Results for elemental crystals, maximum zone-centre phonon frequency without LO shift and volume per atom

With TPSS in VASP 6.6.1, the maximum zone-centre phonon frequency without LO shift and volume per atom were calculated for 8 elemental crystals. The results are listed in the table.

| crystal | structure | max. phonon at Γ, no LO shift (cm⁻¹) | volume per atom (Å³) |
|---|---|---|---|
| C | diamond | 1293.2 | 5.7 |
| Si | diamond | 508.4 | 20.2 |
| Se | P3_121 | 220.6 | 27.9 |
| Ir | hcp | 200.9 | 14.4 |
| Te | P3_121 | 132.8 | 34.7 |
| Ge | diamond | 281.1 | 23.8 |
| Sn | diamond | 180.2 | 36.2 |
| Ge | P6_3/mmc | 281.8 | 23.8 |

At the top of the range in maximum zone-centre phonon frequency without LO shift stands C, with 1293.2 cm⁻¹. At the bottom stands Te, with 132.8 cm⁻¹. The volume per atom and the maximum zone-centre phonon frequency without LO shift tend to move in opposite directions. A larger volume per atom is mostly found with a lower maximum zone-centre phonon frequency without LO shift. Ge (P6_3/mmc) is an exception. Its volume per atom is larger than that of Ir (23.8 Å³ against 14.4 Å³). Yet its maximum zone-centre phonon frequency without LO shift, 281.8 cm⁻¹, is higher than that of Ir, 200.9 cm⁻¹.